**Results for crystals of space group P4/mmm: density and mean nearest-neighbour distance**

The following table holds calculated values of the density and mean nearest-neighbour distance for 10 crystals of space group P4/mmm. The calculations were done with BEEF-vdW in VASP 6.6.1. The mean atomic mass is not a result of the calculations but follows directly from the formula.

| crystal | density (g/cm³) | mean atomic mass (u) | mean nearest-neighbour distance (Å) |
|---|---|---|---|
| BaAl2SnO6 | 6.03 | 41 | 2.04 |
| Ni5GeAs | 8.36 | 63 | 2.42 |
| Al4CuIr | 5.98 | 61 | 2.54 |
| Cr5Mo3 | 8.57 | 68 | 2.57 |
| Pt2SeS | 11.70 | 125 | 2.61 |
| NbAl5Rh4 | 7.45 | 64 | 2.62 |
| MnIr | 15.26 | 124 | 2.64 |
| Hf3Pd5 | 12.52 | 133 | 2.81 |
| TiAl | 3.85 | 37 | 2.82 |
| NbAl | 5.90 | 60 | 2.84 |

When the crystals are compared by mean nearest-neighbour distance and by density, no clear connection between the two is found. The mean nearest-neighbour distance ranges from 2.04 Å for BaAl2SnO6 to 2.84 Å for NbAl. Similar values of mean nearest-neighbour distance, 2.81 Å for Hf3Pd5 and 2.84 Å for NbAl, go here with clearly different densities: 12.52 g/cm³ and 5.90 g/cm³.